### Crystals that contain silver: Fermi velocity and density of states near the Fermi level

The table holds calculated Fermi velocity and density of states near the Fermi level. It covers 12 crystals that contain silver. The method is PBEsol, and the program is VASP. Unlike the other columns, the mean atomic mass needs no calculation. It is fixed by the formula.

```
crystal,mean Fermi velocity (×10⁵ m/s),DOS within 0.2 eV of the Fermi level (states/eV per atom),mean atomic mass (u)
InCuAgRh (Pmmm),6.90,0.23,97.3
Li2AgGe (F-43m),9.50,0.27,48.6
CuAg2Sn (P3m1),9.44,0.34,99.5
In2Ag (I4/mmm),12.21,0.37,112.5
GaAgTeSe (P3m1),6.47,0.37,96.0
Al2CuAg (P-3m1),10.03,0.39,56.3
CuAgSnBi (P3m1),8.61,0.39,124.8
GaAgTe2 (R-3m),7.27,0.52,108.2
NiCu2Ag (P-3m1),5.39,0.53,73.4
MgScAg2 (Heusler),5.18,0.68,71.3
NbAg (NiAs type),2.46,1.08,100.4
CoAgRu (I4mm),2.78,1.14,89.3
```

Where the Fermi velocity is higher, the density of states near the Fermi level is usually lower. Compare Al2CuAg with InCuAgRh. The Fermi velocity of Al2CuAg, 10.03 ×10⁵ m/s, is higher than the 6.90 ×10⁵ m/s of InCuAgRh. The density of states near the Fermi level of Al2CuAg, 0.39 states/eV per atom, is higher than the 0.23 states/eV per atom of InCuAgRh. This goes against the tendency. The density of states near the Fermi level ranges from 0.23 states/eV per atom for InCuAgRh to 1.14 states/eV per atom for CoAgRu.